Here you find 8 indium-doped crystals. For each of them, the distance to the site's neighbours and gap between filled and empty levels were calculated with PBE in Quantum ESPRESSO, and the table shows the results.

```
crystal    crystal structure                      defect  mean distance to neighbours (Å)  gap between filled and empty levels (eV)
GaAl3N4               Pmc2_1  In-doped, cell of 32 atoms                            2.115                                       2.9
ZrHfSi2O8              I-4m2  In-doped, cell of 48 atoms                            1.985                                       0.0
CdS                 wurtzite  In-doped, cell of 36 atoms                            2.551                                       0.0
ZnGa2O4               spinel  In-doped, cell of 28 atoms                            2.158                                       2.0
Al4GaP5                  R3m  In-doped, cell of 30 atoms                            2.536                                       1.5
Hf2SiGeO8                I-4  In-doped, cell of 24 atoms                            2.296                                       0.0
Sc2GaN3                P-3m1  In-doped, cell of 24 atoms                            2.295                                       1.2
HfGeSn2N4                 Cm  In-doped, cell of 32 atoms                            2.152                                       0.0
```

For these crystals, knowing the distance to the site's neighbours tells you little about the gap between filled and empty levels. The 4 crystals that contain gallium have a mean gap between filled and empty levels of 1.9 eV, the others one of 0.0 eV. The distance to the site's neighbours is practically the same for In-doped CdS (2.551 Å) and for In-doped Al4GaP5 (2.536 Å). Even so, the gap between filled and empty levels of In-doped CdS is 0.0 eV and that of In-doped Al4GaP5 is 1.5 eV.